Calculated density, band gap and mean nearest-neighbour distance of crystals that contain sulfur

Listed here are 11 crystals that contain sulfur together with their density, band gap and mean nearest-neighbour distance. The calculations used PBEsol as implemented in the unnamed code.

<table>
<tr><th>crystal</th><th>structure</th><th>density (g/cm³)</th><th>band gap (eV)</th><th>mean nearest-neighbour distance (Å)</th></tr>
<tr><td>PtSn3SeS7</td><td>R3m</td><td>5.14</td><td>0.70</td><td>2.47</td></tr>
<tr><td>TaInS2</td><td>P-6m2</td><td>7.38</td><td>0.00</td><td>2.54</td></tr>
<tr><td>Zn2SeS</td><td>C2/m</td><td>5.88</td><td>0.00</td><td>2.51</td></tr>
<tr><td>Hf2Si2SeS</td><td>P4mm</td><td>8.56</td><td>0.00</td><td>2.61</td></tr>
<tr><td>Tl2TeS4</td><td>I4/m</td><td>5.93</td><td>0.82</td><td>2.59</td></tr>
<tr><td>SnSeS</td><td>P4/mbm</td><td>5.47</td><td>0.00</td><td>2.50</td></tr>
<tr><td>Th2SeSO2</td><td>P4mm</td><td>9.35</td><td>0.74</td><td>2.60</td></tr>
<tr><td>Li2CdGeS4</td><td>Pmn2_1</td><td>3.25</td><td>2.28</td><td>2.30</td></tr>
<tr><td>TiS2</td><td>rutile</td><td>3.28</td><td>0.00</td><td>2.35</td></tr>
<tr><td>Cd4SeS3</td><td>R-3m</td><td>6.39</td><td>0.00</td><td>2.72</td></tr>
<tr><td>CdAg2PbTeS3</td><td>Cm</td><td>5.95</td><td>0.00</td><td>2.53</td></tr>
</table>

On the whole, mean nearest-neighbour distance follows density: where the density is higher, the mean nearest-neighbour distance tends to be larger. Th2SeSO2 and Cd4SeS3 go against this: Th2SeSO2 has the higher density of the two (9.35 g/cm³ against 6.39 g/cm³), yet its mean nearest-neighbour distance is smaller, 2.60 Å against 2.72 Å.